# Calculated maximum zone-centre phonon frequency without LO shift and bulk modulus for a set of crystals of space group P2/m

The maximum zone-centre phonon frequency without LO shift and bulk modulus of 13 crystals of space group P2/m were determined by PET-OMat-S calculations in UPET 0.3.1 and are presented below.

<table>
<tr><th>crystal</th><th>max. phonon at Γ, no LO shift (cm⁻¹)</th><th>bulk modulus (GPa)</th></tr>
<tr><td>WMo7</td><td>254.35</td><td>253.04</td></tr>
<tr><td>Zr2TiN3</td><td>575.05</td><td>239.84</td></tr>
<tr><td>Fe3CoPt8</td><td>217.79</td><td>187.07</td></tr>
<tr><td>Ni4HCl</td><td>839.22</td><td>92.38</td></tr>
<tr><td>TiTaPt2Si4</td><td>392.32</td><td>159.29</td></tr>
<tr><td>MnNi2Pt3</td><td>260.49</td><td>184.59</td></tr>
<tr><td>TiNbN2</td><td>571.79</td><td>269.72</td></tr>
<tr><td>Sc7AlN8</td><td>672.58</td><td>196.91</td></tr>
<tr><td>Hf4Si3Ge</td><td>354.17</td><td>118.10</td></tr>
<tr><td>Co4NiCu2Ru</td><td>299.10</td><td>177.46</td></tr>
<tr><td>Ti3NbAl6Ni2</td><td>368.75</td><td>126.61</td></tr>
<tr><td>Ir3WO8</td><td>734.71</td><td>253.94</td></tr>
<tr><td>Cu2Au3Pd2Si3</td><td>356.92</td><td>128.01</td></tr>
</table>

Of all entries, TiNbN2 shows the highest bulk modulus, 269.72 GPa, whereas the bulk modulus of Ni4HCl, 92.38 GPa, is the lowest. Within this table, no clear relation between the bulk modulus and the maximum zone-centre phonon frequency without LO shift is apparent. Separating the 3 crystals that contain nitrogen from the rest gives mean bulk modulus values of 235.49 GPa and 168.05 GPa, respectively. WMo7 and Ir3WO8 are almost identical in bulk modulus, with 253.04 GPa and 253.94 GPa, but differ markedly in maximum zone-centre phonon frequency without LO shift: 254.35 cm⁻¹ against 734.71 cm⁻¹.